For 9 point defects in crystals that contain silver we computed the change in volume per atom and maximum gap near the Fermi level with r2SCAN+D3(BJ) in the unnamed plane-wave code, and the results are collected in the table.

| crystal | crystal structure | defect | change in volume (%) | max. gap near the Fermi level (eV) |
|---|---|---|---|---|
| AgSbO3 | Fd-3m | P-doped, cell of 40 atoms | -4.2 | 0.74 |
| GaInCuAgSe4 | I-4 | Zn-doped, cell of 32 atoms | -1.7 | 0.53 |
| VAg3Te4 | P-43m | Pt-doped, cell of 32 atoms | -1.6 | 0.45 |
| MgInAg2F7 | Imma | Hg-doped, cell of 44 atoms | -0.3 | 1.74 |
| CsAgC2 | P4_2/mmc | As-doped, cell of 32 atoms | -0.2 | 1.72 |
| BeAg2SiS4 | I-4 | Ga-doped, cell of 40 atoms | 0.7 | 2.73 |
| ZnAg2SiS4 | Pc | Cl-doped, cell of 32 atoms | 1.8 | 1.85 |
| AgNO2 | Imm2 | Si-doped, cell of 32 atoms | 2.9 | 1.26 |
| AgBC4N4 | P-43m | As-doped, cell of 40 atoms | 3.0 | 3.76 |

Among these crystals, Pt-doped VAg3Te4 has the smallest maximum gap near the Fermi level, 0.45 eV, while As-doped AgBC4N4 has the largest maximum gap near the Fermi level, 3.76 eV. Crystals with a larger maximum gap near the Fermi level tend to have a larger change in volume per atom as well, though this is not a strict rule. The tendency does not hold for P-doped AgSbO3 and Pt-doped VAg3Te4. The maximum gap near the Fermi level of P-doped AgSbO3 is larger, 0.74 eV compared with 0.45 eV, but its change in volume per atom, -4.2 %, is smaller than that of Pt-doped VAg3Te4, -1.6 %.